Films that contain zinc: band gap, electron affinity and ionisation energy

This screening covers 13 films that contain zinc. For each crystal, the band gap, electron affinity and ionisation energy were computed at the PBE+D3(BJ) level using SIESTA. The crystal structures were relaxed beforehand with PBE.

\begin{tabular}{lrrrrr}
\hline
crystal & crystal structure & film & band gap (eV) & electron affinity (eV) & ionisation energy (eV) \\
\hline
ZnSiN2(100) & Pna2\_1 & 13.2 Å & 2.1 & 3.2 & 5.3 \\
ZnCd2Se3(100) & I-4m2 & 6.4 Å & 1.7 & 4.0 & 5.6 \\
Zn4CdTeS4(11-20) & R3m & 6.0 Å & 2.1 & 3.5 & 5.6 \\
ZnCdTe2(11-20) & P3m1 & 6.8 Å & 2.1 & 3.2 & 5.4 \\
Mg2ZnTe2S(11-20) & P3m1 & 4.3 Å & 2.7 & 3.0 & 5.7 \\
Zn2SeS(11-20) & P3m1 & 5.9 Å & 2.8 & 3.4 & 6.1 \\
MgZnO2(11-20) & R-3m & 7.6 Å & 0.7 & 3.8 & 4.5 \\
ZnCd2Te3(100) & I-4m2 & 9.1 Å & 1.6 & 3.6 & 5.3 \\
MgZnSe2(10-10) & P6\_3mc & 7.2 Å & 2.0 & 4.0 & 6.0 \\
Mg3ZnO4(110) & P4/mmm & 10.7 Å & 2.6 & 2.2 & 4.8 \\
ZnS(11-20) & R3m & 7.7 Å & 2.9 & 3.1 & 6.1 \\
Mg2ZnCdO4(11-20) & R3m & 6.2 Å & 1.2 & 3.9 & 5.1 \\
Zn3CdS4(11-20) & P3m1 & 9.8 Å & 2.4 & 3.6 & 6.0 \\
\hline
\end{tabular}

Of all crystals listed, ZnS(11-20) has the largest band gap (2.9 eV). MgZnO2(11-20) has the smallest band gap (0.7 eV). The band gap generally decreases with increasing electron affinity. This holds for most, though not necessarily all, of the crystals.

An example against the trend is ZnCd2Se3(100). Its electron affinity of 4.0 eV exceeds the 3.8 eV of MgZnO2(11-20). Its band gap of 1.7 eV is nonetheless larger than that of MgZnO2(11-20), which is 0.7 eV. Zn2SeS(11-20) and Mg3ZnO4(110) likewise depart from the tendency. Of the two, Zn2SeS(11-20) has the larger electron affinity (3.4 eV against 2.2 eV). Its band gap (2.8 eV) is still larger than that of Mg3ZnO4(110) (2.6 eV). Splitting the table helps here. The 5 crystals that contain sulfur average 2.6 eV in band gap, and the rest average 1.8 eV.